The following table contains calculated elastic constant C12 and maximum zone-centre phonon frequency without LO shift for 9 crystals that contain germanium. The calculations were done with PET-MAD-S 1.6 in UPET.

| crystal | structure | C12 (GPa) | max. phonon at Γ, no LO shift (cm⁻¹) |
|---|---|---|---|
| MgCu2GeTe4 | I-4 | 40.4 | 266.2 |
| Li6WGeS8 | P-42m | 2.8 | 477.6 |
| Ge2SnS3 | P-3m1 | 27.1 | 232.9 |
| Ta2GeSnC2 | P3m1 | 98.5 | 696.7 |
| Zr4PdPt3Ge4 | P-43m | 118.8 | 226.6 |
| Si3Ge5Pb2 | R3m | 35.5 | 393.1 |
| ZrHfGe2S8 | P422 | 88.4 | 405.5 |
| SrZrZn6Ge3 | P-6 | 55.2 | 252.3 |
| Ge4SnPb3 | P3m1 | 34.9 | 242.2 |

Within this set, the maximum zone-centre phonon frequency without LO shift and the elastic constant C12 vary without any evident connection. I obtain the highest maximum zone-centre phonon frequency without LO shift for Ta2GeSnC2, with 696.7 cm⁻¹, and the lowest for Zr4PdPt3Ge4, with 226.6 cm⁻¹.